Listed below are the maximum shift of a host atom and density of states near the Fermi level of 7 point defects in crystals that contain antimony, each computed at the PBEsol level with the unnamed plane-wave code.

| crystal | crystal structure | defect | max. shift of a host atom (Å) | DOS within 0.4 eV of the Fermi level (states/eV per atom) |
|---|---|---|---|---|
| Mn3Ni2PtSb3 | P3m1 | Mn vacancy (next to 4 Ni), cell of 35 atoms | 0.077 | 0.3 |
| ZnFe2HgSb4 | P-3m1 | Zn-on-Hg antisite, cell of 48 atoms | 0.101 | 0.8 |
| GeSb2Te4 | R-3m | Sb vacancy, cell of 27 atoms | 0.239 | 0.5 |
| Ga2SbAs | R3m | Ga vacancy (next to 4 As), cell of 31 atoms | 0.308 | 0.2 |
| BaZnSnSb2 | Cmc2_1 | Sn-on-Zn antisite, cell of 30 atoms | 0.339 | 0.3 |
| Ga5Sb4As | R3m | O interstitial, cell of 31 atoms | 0.556 | 0.0 |
| GaIn4Sb5 | R3m | Sb interstitial, cell of 31 atoms | 1.556 | 0.1 |

- With 1.556 Å, the Sb interstitial in GaIn4Sb5 showed the largest maximum shift of a host atom of all entries. At the other end, the maximum shift of a host atom of the Mn vacancy in Mn3Ni2PtSb3 was 0.077 Å.
- When the crystals were compared pairwise, the one with the larger maximum shift of a host atom usually had the lower density of states near the Fermi level.
- An exception was the Sb vacancy in GeSb2Te4, whose maximum shift of a host atom of 0.239 Å exceeded the 0.077 Å of the Mn vacancy in Mn3Ni2PtSb3, while its density of states near the Fermi level of 0.5 states/eV per atom was higher than the 0.3 states/eV per atom of the Mn vacancy in Mn3Ni2PtSb3.
- A mean maximum shift of a host atom of 0.807 Å was found for the 3 crystals that contain gallium, against 0.189 Å for the others.